Below are 9 films with (001) faces. We calculated their surface energy and mean nearest-neighbour distance with MACE-MPA-0, using MACE.

```
crystal,crystal structure,film,surface energy (J/m²),mean nearest-neighbour distance (Å)
RbCl(001),rock salt,10.0 Å,0.126,3.301
ThSb(001),rock salt,9.4 Å,0.685,3.111
ScSb(001),rock salt,11.8 Å,0.526,2.909
Ge(001),Pm-3m,16.3 Å,0.412,2.638
OsS2(001),Pa-3,11.2 Å,1.322,2.296
VB(001),Cmcm,5.9 Å,3.766,1.946
IrO2(001),rutile,4.7 Å,2.079,1.893
TiO2(001),P4_2/mnm,4.4 Å,1.744,1.883
SiO2(001),P4_12_12,7.1 Å,1.907,1.591
```

The surface energy is highest for VB(001) (3.766 J/m²) and lowest for RbCl(001) (0.126 J/m²). As a rule, a higher surface energy comes with a smaller mean nearest-neighbour distance. There may be exceptions. The trend is not strict. For ThSb(001) the surface energy is 0.685 J/m², for Ge(001) it is 0.412 J/m². So ThSb(001) has the higher surface energy. But the mean nearest-neighbour distance of ThSb(001) (3.111 Å) is larger than that of Ge(001) (2.638 Å).